### Results for crystals with the Heusler structure: lattice parameter a and transverse speed of sound

Calculations with LDA in VASP gave the lattice parameter a and transverse speed of sound of 7 crystals with the Heusler structure, which are listed in the table.

\begin{tabular}{lrr}
\hline
crystal & a (Å) & transverse speed of sound (km/s) \\
\hline
LiCo2Si & 5.3589 & 4.46 \\
MnCo2Si & 5.5129 & 3.87 \\
LiIr2Si & 5.7402 & 3.11 \\
TiNbRu2 & 6.1498 & 2.73 \\
HfInCu2 & 6.2476 & 2.27 \\
LiIn2Ir & 6.3967 & 2.01 \\
LiAlAu2 & 6.1563 & 1.81 \\
\hline
\end{tabular}

LiCo2Si had the highest transverse speed of sound, at 4.46 km/s, and LiAlAu2 the lowest, at 1.81 km/s. Where the transverse speed of sound was higher, the lattice parameter a was usually smaller. Against this, HfInCu2 had a higher transverse speed of sound than LiAlAu2 (2.27 km/s and 1.81 km/s), while its lattice parameter a was larger (6.2476 Å and 6.1563 Å). Averaged over the 3 crystals that contain silicon, the transverse speed of sound was 3.81 km/s, against 2.21 km/s for the rest.